### Calculated volume per atom, band gap and transverse speed of sound of crystals of three elements

The table below gives calculated volume per atom, band gap and transverse speed of sound for 16 crystals of three elements, obtained with r2SCAN+rVV10 as implemented in the unnamed plane-wave code.

| crystal | volume per atom (Å³) | band gap (eV) | transverse speed of sound (km/s) |
|---|---|---|---|
| CsAuO (I4/mmm) | 26.038 | 1.549 | 1.23 |
| TaCu3Te4 (P-43m) | 25.682 | 1.251 | 1.87 |
| YPtSb (half-Heusler) | 23.523 | 0.549 | 2.39 |
| Ca4Bi2O (I4/mmm) | 26.089 | 1.148 | 2.54 |
| GaInAs2 (P-4m2) | 25.221 | 0.351 | 2.56 |
| GaAlSb2 (P-4m2) | 28.834 | 0.743 | 2.61 |
| ZrZnF6 (Fm-3m) | 16.204 | 6.755 | 3.12 |
| Be3HgO4 (I-42m) | 8.912 | 2.050 | 3.45 |
| Al3As2P (Imm2) | 21.927 | 1.732 | 3.76 |
| Ca2SnO4 (Pbam) | 12.895 | 3.507 | 3.88 |
| AlInO3 (cubic perovskite) | 9.780 | 0.000 | 4.06 |
| Ca4P2O (I4/mmm) | 21.415 | 1.578 | 4.34 |
| GaBO3 (R-3c) | 8.506 | 5.104 | 4.89 |
| GaAlN2 (P3m1) | 10.843 | 3.393 | 5.05 |
| MgBe3O4 (I-42m) | 7.889 | 6.679 | 5.93 |
| Ti4CN3 (Pm-3m) | 9.570 | 0.000 | 6.46 |

There is a broad tendency for a higher transverse speed of sound to go with a smaller volume per atom. One counter-example is Ca4P2O, whose transverse speed of sound of 4.34 km/s is higher than the 3.45 km/s of Be3HgO4. Even so, its volume per atom is larger, at 21.415 Å³ compared with 8.912 Å³. Across the set, transverse speed of sound ranges from 1.23 km/s for CsAuO to 6.46 km/s for Ti4CN3.